Below are formation energies for 15 crystals that contain antimony. The values come from PBE calculations run in GPAW. The mean atomic mass is not a calculated result. It follows from the formula.

<table>
<tr><th>crystal</th><th>structure</th><th>formation energy (eV/atom)</th><th>mean atomic mass (u)</th></tr>
<tr><td>PdPtBiSb</td><td>P3m1</td><td>-0.350</td><td>158.06</td></tr>
<tr><td>In4BiSb3</td><td>P-4m2</td><td>-0.092</td><td>129.19</td></tr>
<tr><td>FePtSb</td><td>P-62m</td><td>0.129</td><td>124.23</td></tr>
<tr><td>InAg9Sb2</td><td>P-6m2</td><td>0.097</td><td>110.76</td></tr>
<tr><td>AlGaBiSb</td><td>P3m1</td><td>-0.049</td><td>106.86</td></tr>
<tr><td>In6Sb3As2P</td><td>P3m1</td><td>-0.158</td><td>102.92</td></tr>
<tr><td>In2SbP</td><td>P-4m2</td><td>-0.144</td><td>95.59</td></tr>
<tr><td>SrNi2Sb2</td><td>P-4m2</td><td>-0.159</td><td>89.71</td></tr>
<tr><td>InSbTeS2</td><td>Imm2</td><td>-0.156</td><td>85.66</td></tr>
<tr><td>Ti3Sb</td><td>Pm-3n</td><td>-0.381</td><td>66.34</td></tr>
<tr><td>Al2GaSbAs2</td><td>Cm</td><td>-0.328</td><td>65.88</td></tr>
<tr><td>TaSbO5</td><td>I4mm</td><td>-1.875</td><td>54.67</td></tr>
<tr><td>KSbO2</td><td>R-3m</td><td>-1.169</td><td>48.21</td></tr>
<tr><td>NaSbO3</td><td>Pnma</td><td>-1.529</td><td>38.55</td></tr>
<tr><td>Ca2VSbO6</td><td>I4/m</td><td>-2.277</td><td>34.89</td></tr>
</table>

FePtSb has the highest formation energy in the table, 0.129 eV/atom. Ca2VSbO6 has the lowest, -2.277 eV/atom. Crystals with a higher mean atomic mass mostly have a higher formation energy as well. The tendency does not always hold. For PdPtBiSb, the mean atomic mass is higher than for In2SbP (158.06 u against 95.59 u), and still its formation energy is lower (-0.350 eV/atom against -0.144 eV/atom). Of the crystals listed, 4 contain oxygen. For them the formation energy averages -1.712 eV/atom. The remaining crystals average -0.145 eV/atom.